# Table of band gaps for crystals of space group P3m1 that contain oxygen

This table gives calculated band gaps for 10 crystals of space group P3m1 that contain oxygen. The method is r2SCAN, and the calculations were done in VASP. The structures were relaxed with a different method, PBE, before these calculations. Unlike the other columns, the mean atomic mass needs no calculation. The formula fixes it.

\begin{tabular}{lrr}
\hline
crystal & band gap (eV) & mean atomic mass (u) \\
\hline
Si3GeO8 & 5.34 & 23.74 \\
FeNiO2 & 0.00 & 36.63 \\
HfTi3O8 & 3.89 & 37.51 \\
Zn2CuO3 & 0.00 & 40.38 \\
ZrHfSiO6 & 2.86 & 43.75 \\
ZrHfSnO6 & 2.89 & 53.82 \\
Zn2Cd3SnO6 & 0.00 & 56.89 \\
GdYO3 & 4.36 & 58.83 \\
SrLiLaHf3O9 & 4.04 & 60.86 \\
Ba2TeO & 1.60 & 104.56 \\
\hline
\end{tabular}

No clear trend links the band gaps to the mean atomic masses in these data.